**Minimum optical phonon frequency and shear modulus of crystals of four elements**

Below are minimum optical phonon frequency and shear modulus of 13 crystals of four elements. The values come from SevenNet-l3i5 calculations run in SevenNet.

```
crystal	min. optical phonon at Γ (cm⁻¹)	shear modulus (GPa)
Ti2Ta4C3N3 (P-62m)	118.70	138.77
Nb2WCN2 (Amm2)	90.02	117.96
TiNbVN3 (Imm2)	124.55	102.87
Ba3ZrHf2O9 (P4/mmm)	64.11	94.76
TiNb2RuO8 (P2/m)	59.76	64.24
Zn6Al3GaO12 (Cm)	60.82	49.16
LaAlPbO4 (I4mm)	45.89	46.87
TaBiN2Cl2 (Cmmm)	-76.99	40.89
MnGaInO4 (R3m)	80.35	39.73
MgGaHC (P4/mmm)	-624.42	37.01
CoRuSi2Sb2 (R3m)	75.69	32.16
Co2NiRuSi8 (P2/m)	14.83	21.40
Ba4Co2P3Cl3 (C2/m)	21.96	13.80
```

Crystals with a higher minimum optical phonon frequency mostly have a higher shear modulus as well. MnGaInO4 and TiNb2RuO8 break the pattern. Minimum optical phonon frequency: 80.35 cm⁻¹ for MnGaInO4, 59.76 cm⁻¹ for TiNb2RuO8. Shear modulus: 39.73 GPa for MnGaInO4, 64.24 GPa for TiNb2RuO8, so the shear modulus of MnGaInO4 is lower. Likewise, CoRuSi2Sb2 does not follow the tendency when set against LaAlPbO4. Its minimum optical phonon frequency is higher (75.69 cm⁻¹ compared with 45.89 cm⁻¹), and still its shear modulus is lower (32.16 GPa compared with 46.87 GPa). Minimum optical phonon frequency ranges from −624.42 cm⁻¹ for MgGaHC to 124.55 cm⁻¹ for TiNbVN3.

Negative entries in the phonon table stand for imaginary frequencies. Where one appears, the structure is not stable in this form. Calculations like these say nothing about synthesis. Some of the crystals listed exist only on paper.